The following ionisation energy, electron affinity and band gap of 15 films that contain tellurium were calculated with CP2K 2026.2 at the PBEsol level.

\begin{tabular}{lrrrrr}
\hline
crystal & crystal structure & film & ionisation energy (eV) & electron affinity (eV) & band gap (eV) \\
\hline
Ag6TeO6(10-11) & R-3 & 10.0 Å & 5.598 & 5.4 & 0.22 \\
Zn4Te2SeS(11-20) & P3m1 & 6.1 Å & 5.578 & 3.4 & 2.15 \\
MgZnTe2(11-20) & R3m & 6.6 Å & 5.355 & 3.6 & 1.74 \\
AlAgTe2(11-20) & P3m1 & 4.4 Å & 5.227 & 3.0 & 2.22 \\
HgCdTe2(11-20) & P3m1 & 6.9 Å & 4.928 & 3.4 & 1.55 \\
ZnTe(10-10) & – & 7 Å, Te at the surface & 4.923 & 3.2 & 1.77 \\
PdTe2(001) & Pa-3 & 6.6 Å & 4.891 & 4.7 & 0.18 \\
GeTe(11-20) & R3m & 6.2 Å & 4.849 & 4.3 & 0.55 \\
Sc2GeTe4(100) & I-4m2 & 8.7 Å & 4.819 & 4.3 & 0.48 \\
Cd2Pb3Te2S3(11-20) & R3m & 8.4 Å & 4.761 & 3.8 & 1.01 \\
BiSbTeO2(101) & – & 8 Å, Sb at the surface & 4.629 & 3.8 & 0.80 \\
PbTe(001) & rock salt & 16.4 Å & 4.287 & 3.7 & 0.63 \\
Sn2Sb2Te5(010) & Cm & 6.2 Å & 4.261 & 3.7 & 0.58 \\
Bi2TeO2(101) & – & 8 Å, Bi at the surface & 4.020 & 3.2 & 0.82 \\
Pb2TeSe(100) & C2/m & 21.7 Å & 3.904 & 3.6 & 0.27 \\
\hline
\end{tabular}

The electron affinity tends to run against the band gap: a larger band gap usually comes with a smaller electron affinity. Compare Cd2Pb3Te2S3(11-20) with Pb2TeSe(100): the band gap is 1.01 eV against 0.27 eV, while the electron affinity is 3.8 eV against 3.6 eV, so the electron affinity of Cd2Pb3Te2S3(11-20) is larger despite its larger band gap. The same deviation occurs for MgZnTe2(11-20) and Bi2TeO2(101). With a band gap of 1.74 eV against 0.82 eV, MgZnTe2(11-20) has the larger band gap, while its electron affinity (3.6 eV) is larger than that of Bi2TeO2(101) (3.2 eV). Averaged over the 3 crystals that contain zinc, the band gap is 1.89 eV, compared with 0.78 eV for the rest.